Below are 7 boron-doped crystals that contain phosphorus. For each, the table gives distance to the site's neighbours, change in volume per atom and gap between filled and empty levels, calculated with r2SCAN in the unnamed plane-wave code.

```
crystal     crystal structure                     defect  mean distance to neighbours (Å)  change in volume (%)  gap between filled and empty levels (eV)
InP               zinc blende  B-doped, cell of 32 atoms                           2.0720                  -4.5                                       1.1
BeSnAsP                    Cc  B-doped, cell of 32 atoms                           2.0705                  -1.4                                       0.0
ZnSnP2                  I-42d  B-doped, cell of 40 atoms                           2.0552                  -3.9                                       0.0
GaP               zinc blende  B-doped, cell of 54 atoms                           2.0850                  -1.8                                       1.7
ZnSiP2                  I-42d  B-doped, cell of 32 atoms                           2.0309                  -2.7                                       0.0
ZnAlPS                    R3m  B-doped, cell of 64 atoms                           2.0340                  -1.3                                       0.0
Al5Ga3AsP7                R3m  B-doped, cell of 48 atoms                           2.0798                  -2.0                                       1.7
```

As a rule, a larger gap between filled and empty levels goes with a larger distance to the site's neighbours. Some crystals may not follow it. Of the crystals listed, 3 contain zinc. On average their distance to the site's neighbours is 2.0400 Å, against 2.0768 Å for the rest.